### Calculated static permittivity, mean nearest-neighbour distance and electronic permittivity across crystals that contain bromine

Calculations with PBE+D3(BJ) in the unnamed code supply the static permittivity, mean nearest-neighbour distance and electronic permittivity of the 12 crystals that contain bromine gathered in the following table. Unlike the other columns, the mean atomic mass comes from the formula, not from the calculations.

\begin{tabular}{lrrrr}
\hline
crystal & static relative permittivity & mean atomic mass (u) & mean nearest-neighbour distance (Å) & electronic relative permittivity \\
\hline
Al2PBrCl2 (P2/m) & 5.7 & 39.29 & 2.26 & 3.857 \\
Sc2Br3F3 (R3) & 6.7 & 48.33 & 2.28 & 3.304 \\
BeBr2 (Ibam) & 4.1 & 56.27 & 2.19 & 3.102 \\
NbS2Br2 (C2/m) & 6.9 & 63.37 & 2.40 & 5.996 \\
Be2IBr3 (Cm) & 4.2 & 64.11 & 2.23 & 3.266 \\
AlBr3 (C2/m) & 6.6 & 66.67 & 2.51 & 3.792 \\
Cd3Br2Cl4 (P-1) & 7.4 & 70.98 & 2.68 & 3.666 \\
BeIBr (Ima2) & 4.4 & 71.94 & 2.26 & 3.474 \\
Be2I3Br (Cm) & 4.6 & 79.77 & 2.30 & 3.683 \\
Cd3Br5Cl (Cm) & 8.0 & 85.80 & 2.74 & 4.019 \\
SbBr3 (C2/m) & 16.5 & 90.37 & 2.83 & 5.247 \\
BiBr3 (P2\_1/c) & 11.5 & 112.17 & 2.89 & 4.820 \\
\hline
\end{tabular}

At the top of the range in electronic permittivity stands NbS2Br2 with 5.996, while BeBr2, with 3.102, sits at the bottom. Broadly, the electronic permittivity and the static permittivity move in the same direction: the higher the one, the higher the other, with some exceptions.

An exception appears with Al2PBrCl2 and Cd3Br2Cl4. Although Al2PBrCl2 has the higher electronic permittivity (3.857 against 3.666), its static permittivity of 5.7 is lower than the 7.4 of Cd3Br2Cl4. In the comparison of Be2I3Br with Sc2Br3F3, the tendency is also broken. Here Be2I3Br shows the higher electronic permittivity, 3.683 as opposed to 3.304, but a static permittivity of 4.6 that is lower than the 6.7 of Sc2Br3F3. The 4 crystals that contain beryllium have a mean electronic permittivity of 3.381, the others one of 4.338.